# Crystals that contain tin: calculated Fermi velocity, mean nearest-neighbour distance and formation energy

For 9 crystals that contain tin I calculated the Fermi velocity, mean nearest-neighbour distance and formation energy with LDA in SIESTA 5.4.2. The results are in the table that follows.

```
crystal   structure  mean Fermi velocity (×10⁵ m/s)  mean nearest-neighbour distance (Å)  formation energy (eV/atom)
CoSn      CsCl type                            2.39                                 2.66                      0.1439
VGeSnC         P3m1                            5.00                                 2.17                      0.4323
SnC       rock salt                            7.02                                 2.37                      1.2762
HgSnTeSe        R3m                            7.48                                 2.92                     -0.2845
SnC         WC type                            8.34                                 2.44                      1.6424
LiIr2Sn     Heusler                            9.16                                 2.65                     -0.2167
Li2CdSn     Heusler                            9.91                                 2.81                     -0.3868
CuAgPtSn      F-43m                           10.27                                 2.73                     -0.1156
SnSb        WC type                           12.30                                 3.31                      0.1275
```

The formation energy ranges from -0.3868 eV/atom for Li2CdSn to 1.6424 eV/atom for SnC (WC type). The data show an inverse link between formation energy and mean nearest-neighbour distance, although some crystals may not follow it. One exception is SnC (WC type): its formation energy is higher than that of VGeSnC (1.6424 eV/atom against 0.4323 eV/atom), yet its mean nearest-neighbour distance is larger (2.44 Å against 2.17 Å). Mean formation energy: 1.1170 eV/atom for the 3 crystals that contain carbon, -0.1220 eV/atom for the others.